# Table: band gap and effective hole mass of crystals that contain lithium

The table lists band gap and effective hole mass for 7 crystals that contain lithium, calculated with PBE+rVV10L in VASP. Before these runs, all structures were relaxed using PBEsol. Unlike the other columns, the mean atomic mass needs no calculation: the formula fixes it.

| crystal | structure | band gap (eV) | hole mass (mₑ) | mean atomic mass (u) |
|---|---|---|---|---|
| Cs4NaLiSb2Cl12 | I4/mmm | 1.1 | 0.344 | 62 |
| Li2ZrWO6 | R3 | 3.3 | 2.224 | 38 |
| NaLiI2O6 | Pc | 2.2 | 1.553 | 38 |
| Li2ZrMoO6 | R3 | 2.7 | 2.030 | 30 |
| Li3SbO4 | I4/mmm | 1.9 | 1.237 | 26 |
| Li3AsO4 | I4/mmm | 1.5 | 1.341 | 20 |
| Li3PO4 | I4/mmm | 2.6 | 1.436 | 14 |

The effective hole mass spans 0.344 mₑ (Cs4NaLiSb2Cl12) to 2.224 mₑ (Li2ZrWO6). Crystals with a larger effective hole mass mostly have a larger band gap. The comparison between NaLiI2O6 and Li3PO4 breaks the pattern. The effective hole mass is 1.553 mₑ for NaLiI2O6 and 1.436 mₑ for Li3PO4, but the band gap of NaLiI2O6, 2.2 eV, is smaller than the 2.6 eV found for Li3PO4. Going down the group in Li3PO4 1.436 mₑ, Li3AsO4 1.341 mₑ, Li3SbO4 1.237 mₑ, the effective hole mass goes down at each step.

Whether every crystal here can actually be made is not settled by calculations of this kind. Some are known only on paper.